Formation energy and volume per atom of crystals that contain silicon

The table lists formation energy and volume per atom for 11 crystals that contain silicon. All values are calculated with WC in ABINIT.

```
crystal	structure	formation energy (eV/atom)	volume per atom (Å³)
WSi2	I4/mmm	-0.4053	13.441
WSi2	P6_222	-0.3365	13.387
Si5Ge	I-4m2	0.0065	20.424
Si5Ge	P3m1	0.0071	20.424
ZrSiC2	P6_3mc	0.0138	13.120
Si5Sn	I-4m2	0.0895	22.114
Si5Sn	P3m1	0.1027	22.165
SiSn3	P-4m2	0.1064	30.855
NbSiC2	P6_3mc	0.1166	12.155
WSi2	P6/mmm	0.2812	13.866
WSi2	fluorite	0.4894	16.673
```

Of all entries, SiSn3 has the largest volume per atom and NbSiC2 the smallest volume per atom, with 30.855 Å³ and 12.155 Å³. Formation energy and volume per atom show no clear relation in this table. Averaged over the 3 crystals that contain tin, volume per atom is 25.045 Å³. The remaining crystals average 15.436 Å³.